# Density, elastic constant C13, shear modulus and bulk modulus across crystals that contain vanadium

The density, elastic constant C13, shear modulus and bulk modulus in this table came from SevenNet-0 calculations run in SevenNet 0.13.0, one for each of the 8 crystals that contain vanadium.

```
crystal,structure,density (g/cm³),C13 (GPa),shear modulus (GPa),bulk modulus (GPa)
VWC2,P-6m2,10.858,199.00,117,310.08
HfVO4,R-3m,8.099,207.49,82,255.63
V2Ni2N,P4/mmm,7.014,109.67,79,221.33
VAl2Mo5,P-4m2,7.994,159.37,79,218.14
V2CoRuSi2,R-3m,6.039,170.00,31,178.19
La2VAlO6,P4/mmm,6.378,101.69,63,166.54
Lu2NbVO8,I-4,7.239,88.78,35,144.20
Ca2VMnO6,P4/mmm,4.127,96.06,63,133.29
```

The highest bulk modulus in the table belonged to VWC2 (310.08 GPa), and the lowest bulk modulus belonged to Ca2VMnO6 (133.29 GPa). As a tendency rather than a strict rule, the crystals with the higher bulk moduli also had the higher elastic constants C13. V2Ni2N and V2CoRuSi2 were among the cases that broke the trend. With 221.33 GPa, V2Ni2N had a bulk modulus that was higher than the 178.19 GPa of V2CoRuSi2, and still its elastic constant C13 of 109.67 GPa was lower than the 170.00 GPa of V2CoRuSi2. V2Ni2N and VAl2Mo5 had nearly the same bulk modulus, 221.33 GPa and 218.14 GPa, but clearly different elastic constants C13, 109.67 GPa and 159.37 GPa. Averaged over the 4 crystals that contain oxygen, the bulk modulus came to 174.91 GPa, and over the rest to 231.94 GPa.